This table contains 8 films that contain sulfur together with their electron affinity, ionisation energy and minimum direct gap. None of the values were taken from elsewhere, since I calculated all of them with HSEsol in VASP. All structures were taken from an earlier relaxation with PBE.

```
crystal         crystal structure    film  electron affinity (eV)  ionisation energy (eV)  minimum direct gap (eV)
Sn2PbS3(10-10)              P-3m1  14.5 Å                     4.0                    5.20                     1.17
Al2CS(11-20)                  R3m   3.5 Å                     2.8                    5.46                     2.69
Cu2SnS3(010)                   Cc  17.4 Å                     4.9                    5.69                     0.74
CaMgS2(10-10)                R-3m   4.5 Å                     2.6                    5.70                     3.12
NaYbS2(11-20)                R-3m   7.8 Å                     2.3                    5.82                     3.55
In2TeS(100)                Pmn2_1   8.5 Å                     4.1                    5.92                     1.82
Zn2SeS(10-10)              P6_3mc  10.3 Å                     3.9                    6.27                     2.34
AuPS4(100)                    I-4  16.4 Å                     5.5                    6.36                     0.86
```

I found the largest electron affinity for AuPS4(100), at 5.5 eV, while the smallest belongs to NaYbS2(11-20), at 2.3 eV. As far as I can see, the electron affinity tends to be smaller where the minimum direct gap is larger, with some exceptions. I noticed at least one case that does not fit. With 1.82 eV, the minimum direct gap of In2TeS(100) is larger than the 1.17 eV of Sn2PbS3(10-10), but the electron affinity of In2TeS(100) is larger, at 4.1 eV against 4.0 eV.